Films that contain titanium: work function and density of states near the Fermi level

Here we collect 10 films that contain titanium and list their work function and density of states near the Fermi level. All values were calculated with HSE06, using the unnamed plane-wave code. Keep in mind that the structures were not relaxed with the same method: the relaxation was done with r2SCAN.

```json
[
  {"crystal": "LaTiO3(100)", "crystal structure": "Pnma", "film": "8.4 Å", "work function (eV)": 2.8, "DOS within 0.2 eV of the Fermi level (states/eV per atom)": 0.405},
  {"crystal": "HfTi4N4(001)", "crystal structure": "I4/m", "film": "8.4 Å", "work function (eV)": 2.6, "DOS within 0.2 eV of the Fermi level (states/eV per atom)": 0.347},
  {"crystal": "Ti2AlO5(001)", "crystal structure": "Cmcm", "film": "4.8 Å", "work function (eV)": 3.4, "DOS within 0.2 eV of the Fermi level (states/eV per atom)": 0.365},
  {"crystal": "Ti2TaBi(110)", "crystal structure": "P4/mmm", "film": "4.9 Å", "work function (eV)": 4.2, "DOS within 0.2 eV of the Fermi level (states/eV per atom)": 0.791},
  {"crystal": "TiAlAg2(110)", "crystal structure": "P4/mmm", "film": "8.4 Å", "work function (eV)": 4.2, "DOS within 0.2 eV of the Fermi level (states/eV per atom)": 0.389},
  {"crystal": "TiNb2Mo3(110)", "crystal structure": "P4/mmm", "film": "4.5 Å", "work function (eV)": 4.5, "DOS within 0.2 eV of the Fermi level (states/eV per atom)": 0.962},
  {"crystal": "Ti2N(110)", "crystal structure": "rutile", "film": "6.9 Å", "work function (eV)": 3.6, "DOS within 0.2 eV of the Fermi level (states/eV per atom)": 0.420},
  {"crystal": "Ti3Al2Mo(11-20)", "crystal structure": "P-3m1", "film": "8.9 Å", "work function (eV)": 4.7, "DOS within 0.2 eV of the Fermi level (states/eV per atom)": 0.477},
  {"crystal": "Ti2In5(100)", "crystal structure": "P4/mbm", "film": "14.9 Å", "work function (eV)": 3.9, "DOS within 0.2 eV of the Fermi level (states/eV per atom)": 0.603},
  {"crystal": "Ti4Al3(0001)", "crystal structure": "P6_3/m", "film": "9.0 Å", "work function (eV)": 4.4, "DOS within 0.2 eV of the Fermi level (states/eV per atom)": 0.578}
]
```

If we sort the table by work function, Ti3Al2Mo(11-20) comes out on top with 4.7 eV and HfTi4N4(001) at the bottom with 2.6 eV. On the whole, work function and density of states near the Fermi level move in the same direction here. Crystals with a larger work function mostly show a higher density of states near the Fermi level. A counterexample is Ti3Al2Mo(11-20), which has a larger work function than Ti2TaBi(110) (4.7 eV against 4.2 eV) and still a density of states near the Fermi level that is lower (0.477 states/eV per atom against 0.791 states/eV per atom).